# Calculated maximum zone-centre phonon frequency without LO shift, lattice parameter c, minimum optical phonon frequency and density of states near the Fermi level of crystals of the CdI2 type

Listed here are 7 crystals of the CdI2 type together with their maximum zone-centre phonon frequency without LO shift, lattice parameter c, minimum optical phonon frequency and density of states near the Fermi level, which were computed with PBE using VASP.

\begin{tabular}{lrrrr}
\hline
crystal & max. phonon at Γ, no LO shift (cm⁻¹) & c (Å) & min. optical phonon at Γ (cm⁻¹) & DOS within 0.2 eV of the Fermi level (states/eV per atom) \\
\hline
Al2Sn & 272.3 & 7.159 & 49.14 & 0.49 \\
AuPt2 & 148.7 & 7.064 & 54.49 & 1.21 \\
Al2Ge & 279.5 & 6.886 & 65.99 & 0.42 \\
Al2Si & 286.7 & 6.728 & 112.07 & 0.40 \\
PtTe2 & 162.1 & 5.371 & 102.03 & 0.42 \\
Ta2B & 636.2 & 5.043 & 121.77 & 0.75 \\
LiSi2 & 478.2 & 4.407 & 170.05 & 0.39 \\
\hline
\end{tabular}

There is a general tendency for the lattice parameter c to be smaller in crystals whose minimum optical phonon frequency is higher. The tendency does not hold for every pair. Al2Si has the higher minimum optical phonon frequency (112.07 cm⁻¹ against 102.03 cm⁻¹ for PtTe2), yet its lattice parameter c of 6.728 Å is larger than that of PtTe2, at 5.371 Å.